A table of elastic constant C12, longitudinal speed of sound and minimum direct gap for crystals of space group P3m1

In this example, VASP and PBE were used to calculate the elastic constant C12, longitudinal speed of sound and minimum direct gap for 20 crystals of space group P3m1, and the results are collected in the table below.

| crystal | C12 (GPa) | longitudinal speed of sound (km/s) | minimum direct gap (eV) |
|---|---|---|---|
| Al4SbAs2P | 41.86 | 5.7 | 0.428 |
| ZnCd2TeSe2 | 32.61 | 3.5 | 0.484 |
| MgZn3Te2S2 | 37.76 | 4.3 | 0.497 |
| AlInAs2 | 39.18 | 4.6 | 0.366 |
| Zn2CdSe3 | 35.01 | 3.9 | 0.685 |
| YGaO3 | 90.14 | 4.9 | 1.158 |
| YScInN3 | 103.25 | 7.0 | 2.042 |
| Ga2InP3 | 39.73 | 5.4 | 0.780 |
| Al2InAsP2 | 42.57 | 5.7 | 0.936 |
| Ge2SnTeSe2 | 21.65 | 3.3 | 0.435 |
| Al2InN3 | 97.42 | 7.6 | 1.082 |
| Al3SbP2 | 40.20 | 6.2 | 0.653 |
| LuY2Ni3Sb3 | 52.32 | 4.7 | 0.944 |
| Cd2TeSe | 32.10 | 3.2 | 0.172 |
| Al2BAs3 | 41.25 | 5.9 | 0.311 |
| CaTiSO2 | 102.40 | 7.0 | 1.927 |
| Zn2TeSe | 34.83 | 3.9 | 0.443 |
| K2Sn2SbAs | 14.56 | 3.2 | 0.397 |
| Zn4Te3Se | 33.53 | 3.8 | 0.586 |
| Zn2BeHgS4 | 46.67 | 4.7 | 1.051 |

Of the crystals listed, 6 contain selenium. Their mean longitudinal speed of sound is 3.6 km/s, while the others have a mean of 5.5 km/s. As a general pattern, the longitudinal speed of sound tends to be higher where the elastic constant C12 is higher. Some crystals may not follow it. Exceptions do occur, such as YGaO3 compared with Al3SbP2. With 90.14 GPa against 40.20 GPa, YGaO3 has the higher elastic constant C12, but its longitudinal speed of sound (4.9 km/s) is lower than that of Al3SbP2 (6.2 km/s).